Calculated Young's modulus and elastic constant C12 for crystals that contain silver

The table lists the Young's modulus and elastic constant C12 of 11 crystals that contain silver. All values were calculated with WC in SIESTA.

| crystal | structure | Young's modulus (GPa) | C12 (GPa) |
|---|---|---|---|
| Cs2AgBiBr6 | Fm-3m | 27 | 15.5 |
| Cs2InAgBr6 | Fm-3m | 31 | 18.0 |
| BaAg2Se2 | I4/mmm | 62 | 34.0 |
| AgInTe2 | I-42d | 36 | 37.5 |
| LiAgSnSb2 | P-4m2 | 39 | 40.9 |
| AlAgTe2 | I-42d | 42 | 48.7 |
| InAgSe2 | R-3m | 67 | 52.3 |
| InAgS2 | R-3m | 63 | 60.0 |
| InAgS2 | I-42d | 40 | 61.2 |
| LuAg | CsCl type | 102 | 77.5 |
| Al2NiAg | R-3m | 129 | 106.7 |

The Young's modulus ranges from 27 GPa for Cs2AgBiBr6 to 129 GPa for Al2NiAg. There is a positive tendency. Where the elastic constant C12 is higher, the Young's modulus is mostly higher too.

Not every pair fits. For LiAgSnSb2 the elastic constant C12 is 40.9 GPa and the Young's modulus is 39 GPa. For BaAg2Se2 they are 34.0 GPa and 62 GPa. The Young's modulus of LiAgSnSb2 is lower, although its elastic constant C12 is higher. InAgS2 (I-42d) is also an exception. Its elastic constant C12 is higher than that of InAgSe2, 61.2 GPa against 52.3 GPa. Yet its Young's modulus is lower: 40 GPa against 67 GPa.